Here you find calculated volume per atom and density for 9 crystals that contain fluorine. The method is PBE, and the program is the unnamed code.

| crystal | structure | volume per atom (Å³) | density (g/cm³) |
|---|---|---|---|
| PtF | Cmcm | 13.3 | 13.36 |
| AlClF2 | P6/mmm | 22.3 | 1.87 |
| KHgF2 | P4/mmm | 19.8 | 5.81 |
| KF | CsCl type | 17.3 | 2.79 |
| InF | zinc blende | 27.1 | 4.10 |
| Zr2F3 | R-3m | 17.5 | 4.55 |
| Ta2F | CdI2 type | 15.3 | 13.82 |
| Hf3Si2F | I4/mmm | 20.6 | 8.22 |
| IrF2 | rutile | 13.6 | 9.40 |

PtF has the smallest volume per atom of all entries. InF has the largest volume per atom. Compare the volume per atom and density columns. Mostly, where the volume per atom is larger, the density is lower. Not all crystals follow it. Hf3Si2F has a larger volume per atom than KF, 20.6 Å³ versus 17.3 Å³. Its density, however, is higher: 8.22 g/cm³ versus 2.79 g/cm³. Hf3Si2F is denser than KF because its atoms are heavier on average (102 u against 29 u). This outweighs its larger volume per atom. Density is mean atomic mass divided by volume per atom.